The table covers 11 films with (001) faces. Each row gives the surface energy and mean nearest-neighbour distance as calculated with MACE-MPA-0 in MACE.

| crystal | crystal structure | film | surface energy (J/m²) | mean nearest-neighbour distance (Å) |
|---|---|---|---|---|
| LaSe(001) | rock salt | 18.3 Å | 0.5 | 2.9962 |
| Cr(001) | bcc | 9.8 Å | 3.4 | 2.4548 |
| NiCu2Sn(001) | Cmcm | 4.3 Å | 0.9 | 2.5348 |
| W3Si5Ge(001) | C2 | 13.3 Å | 1.8 | 2.5409 |
| Nb3Mo4(001) | C2/m | 21.3 Å | 2.8 | 2.7356 |
| TiO2(001) | C2/m | 18.8 Å | 0.3 | 1.8683 |
| MgCu4P2(001) | P4_2/mnm | 5.6 Å | 0.8 | 2.3247 |
| HfO2(001) | Pbca | 5.0 Å | 1.3 | 2.0464 |
| SiGeO4(001) | P2_1/c | 9.4 Å | 1.5 | 1.7406 |
| CsBr(001) | rock salt | 3.6 Å | 0.1 | 3.6692 |
| Al2Cu3(001) | C2/m | 8.6 Å | 1.4 | 2.5056 |

For this set, knowing the mean nearest-neighbour distance tells you little about the surface energy. The extremes of the surface energy are Cr(001) at 3.4 J/m² and CsBr(001) at 0.1 J/m².